## Calculated maximum zone-centre phonon frequency without LO shift and Fermi velocity for crystals of three elements

We now look at 8 crystals of three elements. Their maximum zone-centre phonon frequency without LO shift and Fermi velocity, as given below, come from PBEsol calculations carried out in GPAW 26.7.0.

| crystal | max. phonon at Γ, no LO shift (cm⁻¹) | mean Fermi velocity (×10⁵ m/s) |
|---|---|---|
| GaCu2Ag (F-43m) | 190.2 | 12.1 |
| InAgAu (half-Heusler) | 142.6 | 11.3 |
| NiPtRu2 (P-6m2) | 268.7 | 3.1 |
| TaPtSi (half-Heusler) | 247.1 | 2.7 |
| Y2GaAg (P4/mmm) | 156.7 | 3.5 |
| GaPt2W (Heusler) | 149.9 | 4.5 |
| TaNbC2 (Imm2) | 555.7 | 3.3 |
| V2CrFe (P4/mmm) | 361.6 | 2.4 |

TaNbC2 has the highest maximum zone-centre phonon frequency without LO shift of the table, 555.7 cm⁻¹. At the other end is InAgAu, with 142.6 cm⁻¹. There is a general tendency for the Fermi velocity to be lower in crystals whose maximum zone-centre phonon frequency without LO shift is higher. Not every pair follows this. Although GaCu2Ag has a higher maximum zone-centre phonon frequency without LO shift than GaPt2W (190.2 cm⁻¹ against 149.9 cm⁻¹), its Fermi velocity is higher (12.1 ×10⁵ m/s against 4.5 ×10⁵ m/s). We see the same kind of departure when comparing TaNbC2 with TaPtSi. Here TaNbC2 has the higher maximum zone-centre phonon frequency without LO shift, 555.7 cm⁻¹ as opposed to 247.1 cm⁻¹, and yet its Fermi velocity (3.3 ×10⁵ m/s) is higher than that of TaPtSi (2.7 ×10⁵ m/s). For the 3 crystals that contain silver, the mean maximum zone-centre phonon frequency without LO shift comes to 163.2 cm⁻¹. The remaining crystals average 316.6 cm⁻¹.